For each of 10 crystals of space group Pm that contain germanium, the table gives shear modulus and lattice parameter b. These are PET-OMat-S results obtained with UPET.

```json
[
  {"crystal": "NiRu3Si3Ge", "shear modulus (GPa)": 93, "b (Å)": 3.01},
  {"crystal": "Co8Si7Ge", "shear modulus (GPa)": 83, "b (Å)": 2.99},
  {"crystal": "Co3PtGe4", "shear modulus (GPa)": 64, "b (Å)": 3.47},
  {"crystal": "Ge2SnN4", "shear modulus (GPa)": 56, "b (Å)": 3.22},
  {"crystal": "Co3W3Si2GeSn", "shear modulus (GPa)": 52, "b (Å)": 3.51},
  {"crystal": "NiPd3Si3Ge", "shear modulus (GPa)": 49, "b (Å)": 3.43},
  {"crystal": "HfNi3Si3Ge", "shear modulus (GPa)": 49, "b (Å)": 3.80},
  {"crystal": "Co2Ag2Si3Ge", "shear modulus (GPa)": 40, "b (Å)": 3.27},
  {"crystal": "Pd8Si3Ge", "shear modulus (GPa)": 38, "b (Å)": 3.79},
  {"crystal": "PdPtGe", "shear modulus (GPa)": 36, "b (Å)": 3.68}
]
```

Crystals with a higher shear modulus mostly have a smaller lattice parameter b. The tendency does not hold for Co3W3Si2GeSn and Co2Ag2Si3Ge. Although the shear modulus of Co3W3Si2GeSn (52 GPa) is higher than that of Co2Ag2Si3Ge (40 GPa), its lattice parameter b (3.51 Å) is larger than that of Co2Ag2Si3Ge (3.27 Å). HfNi3Si3Ge has the largest lattice parameter b in the table (3.80 Å), Co8Si7Ge the smallest (2.99 Å).